For 7 crystals that contain lithium we calculated the band gap, mean nearest-neighbour distance and density with PBEsol in GPAW 26.7.0, and the results are gathered in the table below. Unlike the other columns, the mean atomic mass comes straight from the formula rather than from the calculations.

| crystal | band gap (eV) | mean atomic mass (u) | mean nearest-neighbour distance (Å) | density (g/cm³) |
|---|---|---|---|---|
| Li3Au (P4/mmm) | 0.00 | 54.45 | 2.55 | 4.709 |
| LiSbSe2 (P3m1) | 0.39 | 71.66 | 2.64 | 4.245 |
| LiIn2BiSe2 (I-4m2) | 0.00 | 100.58 | 2.63 | 5.684 |
| BaLiP (P-62m) | 0.67 | 58.41 | 3.00 | 3.859 |
| Li2SnCl6 (Fm-3m) | 2.16 | 38.37 | 2.64 | 2.553 |
| Na5Li3O4 (P-43m) | 2.65 | 16.65 | 2.26 | 2.268 |
| LiGaS2 (Pna2_1) | 2.94 | 35.20 | 2.32 | 2.898 |

The density and the band gap broadly move in opposite directions here, with a higher density typically paired with a smaller band gap. The tendency does not hold for LiGaS2 and Li2SnCl6. Although the density of LiGaS2 is higher (2.898 g/cm³ against 2.553 g/cm³), its band gap is larger than that of Li2SnCl6 (2.94 eV against 2.16 eV).